This table holds maximum atomic spin moment and maximum shift of a host atom for 14 point defects in crystals that contain tellurium, each obtained from PBEsol calculations run in GPAW.

```
crystal	crystal structure	defect	max. spin moment of an atom (μB)	max. shift of a host atom (Å)
Sr2Li2TeC	Pmn2_1	Li vacancy (11-fold site), cell of 23 atoms	0.1	0.24
Mn2TeSe	R-3m	Se vacancy, cell of 27 atoms	3.9	0.74
AlInTeC	R3m	In vacancy, cell of 27 atoms	0.2	0.42
MnZnTe2	P-4m2	Mn-on-Zn antisite, cell of 32 atoms	4.0	0.04
CdHgTeSe	Pmm2	Te-on-Hg antisite, cell of 32 atoms	0.4	0.46
ScAlTeC	R3m	Sc vacancy, cell of 27 atoms	0.2	0.69
CrGeTe3	–	Te-on-Cr antisite, sheet, cell of 30 atoms	2.7	0.27
WTeSe	–	W vacancy, sheet, cell of 35 atoms	0.1	0.09
CrSiTe3	–	Si-on-Cr antisite, sheet, cell of 30 atoms	2.8	0.05
Ga2TeS2	I4_1md	Ga-on-Te antisite, cell of 30 atoms	0.2	0.08
TiRuTe	half-Heusler	Ti vacancy, cell of 23 atoms	0.3	0.05
MnBi2Te4	–	Mn-on-Bi antisite, sheet, cell of 28 atoms	4.1	0.41
Na2Te	antifluorite	Na-on-Te antisite, cell of 24 atoms	0.0	0.16
GaTe	–	Ga-on-Te antisite, sheet, cell of 36 atoms	0.1	0.09
```

The maximum shift of a host atom and the maximum atomic spin moment do not follow each other in any clear way here. The Mn-on-Bi antisite in MnBi2Te4 has the largest maximum atomic spin moment in the table, 4.1 μB, and the Na-on-Te antisite in Na2Te the smallest, 0.0 μB. 3 entries contain manganese. Their maximum atomic spin moment averages 4.0 μB, compared with 0.6 μB for the others.